## Data set: volume per atom, elastic constant C12 and elastic constant C11 of crystals that contain potassium

The data set covers 8 crystals that contain potassium. For each of them the volume per atom, elastic constant C12 and elastic constant C11 were calculated in the unnamed code with HSE06, and the results are listed in the table.

\begin{tabular}{lrrrr}
\hline
crystal & structure & volume per atom (Å³) & C12 (GPa) & C11 (GPa) \\
\hline
Rb2KTaNb2O9 & P3m1 & 13.30 & 74 & 218.4 \\
Rb2KNb3O9 & P3m1 & 13.44 & 65 & 201.3 \\
Rb2KTa2NbO9 & P3m1 & 13.17 & 84 & 238.4 \\
K2O & antifluorite & 21.80 & 13 & 67.8 \\
Rb2KTa3O9 & P3m1 & 13.04 & 99 & 259.7 \\
KBaV2O6 & Fm-3m & 11.28 & 129 & 352.5 \\
KInSe2 & R-3m & 27.39 & 33 & 72.1 \\
KBaTa2O6 & Fm-3m & 13.14 & 102 & 412.6 \\
\hline
\end{tabular}

The volumes per atom and elastic constants C12 in the table broadly move in opposite directions, so that a crystal with a larger volume per atom usually has a lower elastic constant C12. One departure from this trend is KInSe2: its volume per atom of 27.39 Å³ is larger than that of K2O (21.80 Å³), yet its elastic constant C12, 33 GPa, is higher than the 13 GPa of K2O. The volume per atom is largest for KInSe2, with 27.39 Å³, and smallest for KBaV2O6, with 11.28 Å³. The mean volume per atom is 13.16 Å³ among the 4 crystals that contain tantalum and 18.48 Å³ among the rest.